Calculated electronic permittivity, density and volume per atom for crystals of three elements

For 7 crystals of three elements, the electronic permittivity, density and volume per atom were calculated with PBEsol. The calculations were done in the unnamed code. The table shows the results. Unlike the other values, the mean atomic mass is not a result of the calculations. It is taken from the formula.

\begin{tabular}{lrrrr}
\hline
crystal & electronic relative permittivity & density (g/cm³) & mean atomic mass (u) & volume per atom (Å³) \\
\hline
Cs2BrCl (P4/mmm) & 3.1 & 4.392 & 95.29 & 36.030 \\
HfSnO4 (Pnc2) & 4.7 & 8.304 & 60.20 & 12.038 \\
HfSn3O8 (P2) & 4.7 & 7.643 & 55.22 & 11.997 \\
CaMg3Se4 (Cm) & 4.6 & 3.176 & 53.61 & 28.026 \\
Hf3GeO8 (Immm) & 4.8 & 8.689 & 61.34 & 11.723 \\
RbBrO3 (R3m) & 3.0 & 3.989 & 42.67 & 17.763 \\
Ag2SO4 (Fddd) & 3.8 & 5.455 & 44.54 & 13.558 \\
\hline
\end{tabular}

When the volume per atom is larger, the density is usually lower. One exception can be seen when Cs2BrCl is compared with CaMg3Se4. Cs2BrCl has the larger volume per atom, 36.030 Å³ against 28.026 Å³. But its density is higher, 4.392 g/cm³ against 3.176 g/cm³. Cs2BrCl has the larger volume per atom, but it is still denser than CaMg3Se4. The reason is that its atoms are heavier on average. The mean atomic mass is 95.29 u for Cs2BrCl and 53.61 u for CaMg3Se4. Density is mean atomic mass divided by volume per atom, so the heavier atoms decide it. The 3 crystals that contain hafnium have a mean density of 8.212 g/cm³. The other crystals have a mean density of 4.253 g/cm³. The table spans values of the density from 3.176 g/cm³ to 8.689 g/cm³. The top value is found for Hf3GeO8. The bottom value is found for CaMg3Se4.